The table lists 7 crystals of space group I-4m2 that contain tellurium with their band gap and lattice parameter c. Every value comes from my PBE+D3 calculations in CP2K.

```json
[
  {"crystal": "Zn2HgTe2Se", "band gap (eV)": 0.1, "c (Å)": 18.44},
  {"crystal": "MgZn2Te3", "band gap (eV)": 1.5, "c (Å)": 18.79},
  {"crystal": "Cd2HgTe2Se", "band gap (eV)": 0.0, "c (Å)": 19.11},
  {"crystal": "ZnHg2Te3", "band gap (eV)": 0.0, "c (Å)": 19.36},
  {"crystal": "MgHg2Te3", "band gap (eV)": 0.3, "c (Å)": 19.48},
  {"crystal": "MgCd2Te3", "band gap (eV)": 1.2, "c (Å)": 19.51},
  {"crystal": "CdHg2Te3", "band gap (eV)": 0.0, "c (Å)": 19.57}
]
```

As far as I can tell, knowing the band gap of a crystal in this set tells you little about its lattice parameter c. Split by whether they contain magnesium, the crystals give mean band gaps of 1.0 eV (those 3) and 0.0 eV (the rest).

I would expect the measured band gaps to be larger, since PBE+D3 usually underestimates them.